### Band gaps of crystals that contain aluminium: calculated values

We calculated the band gaps of 10 crystals that contain aluminium using PBEsol+D3 as implemented in GPAW. The table below collects the values. All crystal structures had been relaxed beforehand using PBEsol. The column of mean atomic masses derived from the formulas, not from the calculations.

| crystal | structure | mean atomic mass (u) | band gap (eV) |
|---|---|---|---|
| Al2In2Sb3As | Amm2 | 90.5 | 0.000 |
| AlGaIn2Se6 | R3 | 80.0 | 0.000 |
| AlB3Sb4 | P-43m | 68.3 | 0.000 |
| Al2Ga6As7N | P3m1 | 63.2 | 0.000 |
| AlGa2InSbP3 | Pm | 62.0 | 0.000 |
| Al2Ga4As3P3 | P1 | 54.2 | 1.294 |
| Al2GaInO6 | R3 | 33.5 | 3.067 |
| Al2GaInO6 | Pm | 33.5 | 1.958 |
| Al3GaO6 | R32 | 24.7 | 4.749 |
| AlF3 | R-3c | 21.0 | 7.678 |

For the 3 crystals that contain antimony, the average band gap was 0.000 eV. The remaining crystals averaged 2.678 eV. Crystals with a higher mean atomic mass mostly had a smaller band gap. These results did not reveal which crystals could be made in practice. Some of them existed only on paper.